Below are lattice parameter a and band gap for 8 crystals of space group F-43m. The values come from TM calculations run in VASP. No calculation went into the mean atomic mass. It is taken from the formula.

```
crystal   mean atomic mass (u)   a (Å)  band gap (eV)
BaTiGaIr                   112  6.7207           0.00
Fe2PtSn                    106  6.1666           0.00
Fe2IrSn                    106  6.1057           0.00
TiZnGaIr                    94  6.1089           0.38
TaNbCo4                     85  6.6618           0.00
Fe2RuSn                     83  6.0704           0.00
Fe2CoSn                     72  5.9065           0.00
Fe2NiSn                     72  5.9437           0.00
```

Sorting by lattice parameter a brings out a trend. A larger lattice parameter a generally means a higher mean atomic mass. The tendency does not always hold. For TaNbCo4, the lattice parameter a is larger than for Fe2IrSn (6.6618 Å against 6.1057 Å), and still its mean atomic mass is lower (85 u against 106 u). Mean lattice parameter a: 6.0386 Å for the 5 crystals that contain tin, 6.4971 Å for the others. The lattice parameter a ranges from 5.9065 Å for Fe2CoSn to 6.7207 Å for BaTiGaIr.